Crystals that contain aluminium: band gaps

I calculated the band gaps of 9 crystals that contain aluminium with TPSS, using VASP, and put the results in the table below. The crystal structures come from a prior PBE relaxation. I didn't compute the mean atomic mass. It is simply worked out from the formula. I should add that a calculation like this does not show whether all of these crystals can be made, and some exist only on paper.

| crystal | structure | mean atomic mass (u) | band gap (eV) |
|---|---|---|---|
| AlGaAsN | Pmm2 | 46 | 0.0 |
| NbAlPb2O6 | Pmm2 | 63 | 1.8 |
| AlGaPN | R3m | 35 | 0.0 |
| Al2O3 | R-3c | 20 | 6.0 |
| Hf6AlSiC4 | P-6m2 | 98 | 0.0 |
| ScAlN2 | P-3m1 | 25 | 0.3 |
| ScAlGa2N4 | Pm | 33 | 2.6 |
| Mg3Al2N4 | C2/c | 20 | 2.7 |
| TiTaAl2 | P3m1 | 71 | 0.0 |

I see a tendency for a larger band gap to come with a lower mean atomic mass, with a few entries that don't follow it. It doesn't hold for every pair. For NbAlPb2O6 I get a band gap of 1.8 eV and a mean atomic mass of 63 u, for AlGaPN a band gap of 0.0 eV and a mean atomic mass of 35 u, so NbAlPb2O6 has the larger band gap but its mean atomic mass is higher.